### Computed maximum gap near the Fermi level and defect formation energy of selected point defects in crystals that contain tellurium

For 10 point defects in crystals that contain tellurium, the maximum gap near the Fermi level and defect formation energy given here were calculated with PBE, using GPAW 26.7.0.

```
crystal    crystal structure                                                                        defect  max. gap near the Fermi level (eV)  defect formation energy (eV)
Zn3Te2Se              Cmc2_1                                           Te-on-Se antisite, cell of 24 atoms                                1.00                           0.5
Cs2Te3                Cmc2_1                                    Te vacancy (7-fold site), cell of 29 atoms                                0.47                          -0.7
Cd2TeSe                P-4m2                                           Te-on-Se antisite, cell of 32 atoms                                0.47                           0.3
Zr2TeSeS2                  –                              S vacancy (site 2 of 2), sheet, cell of 35 atoms                                0.23                           3.1
Zn4TeSe3               P-43m                                           Zn-on-Se antisite, cell of 32 atoms                                0.98                           3.2
Cd3Te2Se              P6_3mc                                                  Se vacancy, cell of 35 atoms                                0.57                           2.5
AgBiTeSe                 R3m                                           Bi-on-Ag antisite, cell of 28 atoms                                0.44                           0.7
MgTe                  Cmc2_1  Te interstitial, +1.5% biaxial strain in the (10-10) plane, cell of 33 atoms                                1.77                           3.0
ZnTe                   I-4m2    Te interstitial, +1.2% biaxial strain in the (001) plane, cell of 33 atoms                                0.83                           2.3
ZnCdTe2                  R3m                                                  Cd vacancy, cell of 27 atoms                                0.73                           2.4
```

In this table, the defect formation energy and the maximum gap near the Fermi level show no clear relation to each other. The maximum gap near the Fermi level is largest for the Te interstitial in MgTe and smallest for the S vacancy in Zr2TeSeS2, with values of 1.77 eV and 0.23 eV.

Each defect is taken as neutral, and its energy is computed for atoms exchanged with the pure elements.